### The formation energy, band gap and volume per atom of crystals that contain sulfur

This section treats 15 crystals that contain sulfur. The table gives their formation energy, band gap and volume per atom, each computed with LDA in CP2K.

\begin{tabular}{lrrrr}
\hline
crystal & structure & formation energy (eV/atom) & band gap (eV) & volume per atom (Å³) \\
\hline
CdS & NiAs type & -0.546 & 0.481 & 19.79 \\
As2Te2S & R3m & -0.055 & 0.229 & 23.83 \\
GaS & R3m & -0.774 & 1.318 & 20.55 \\
GeSeS & Pc & -0.310 & 1.455 & 23.72 \\
Sc2Sb2Te3S3 & Cm & -0.855 & 0.852 & 25.73 \\
Cs2CdS2O6 & R-3m & -1.760 & 3.285 & 16.70 \\
Mo3Se2S4 & Cm & -0.961 & 0.749 & 17.92 \\
Mg5ZnSeS5 & P2 & -1.294 & 2.676 & 22.30 \\
ZrS2 & P4\_2/nmc & -1.582 & 0.634 & 19.57 \\
In2Sb2Te3S3 & Cm & -0.280 & 0.349 & 26.41 \\
GeSeS & P1 & -0.313 & 1.476 & 23.64 \\
Cd2SeS & P4/nmm & -0.513 & 0.000 & 20.72 \\
Ga4Se3S & Cm & -0.613 & 0.904 & 22.92 \\
Si2SeS3 & Cm & -0.644 & 2.026 & 23.62 \\
FeS2 & Pa-3 & -0.882 & 0.188 & 12.38 \\
\hline
\end{tabular}

The volume per atom and the formation energy largely move together: where the volume per atom is larger, the formation energy is usually higher too. Sc2Sb2Te3S3 and Cd2SeS depart from the trend. With a volume per atom of 25.73 Å³, Sc2Sb2Te3S3 exceeds Cd2SeS (20.72 Å³), yet the formation energy of Sc2Sb2Te3S3, -0.855 eV/atom, is lower than that of Cd2SeS, -0.513 eV/atom. A comparison of Mg5ZnSeS5 with CdS gives one more exception. The volume per atom is larger for Mg5ZnSeS5 (22.30 Å³) than for CdS (19.79 Å³), but the formation energy is lower for Mg5ZnSeS5 (-1.294 eV/atom) than for CdS (-0.546 eV/atom). For the 3 crystals that contain tellurium, the volume per atom averages 25.32 Å³. The remaining crystals average 20.32 Å³.

Measured band gaps usually exceed those that LDA gives. Volumes from LDA typically fall short of measured ones by a small amount, which makes the densities slightly too high.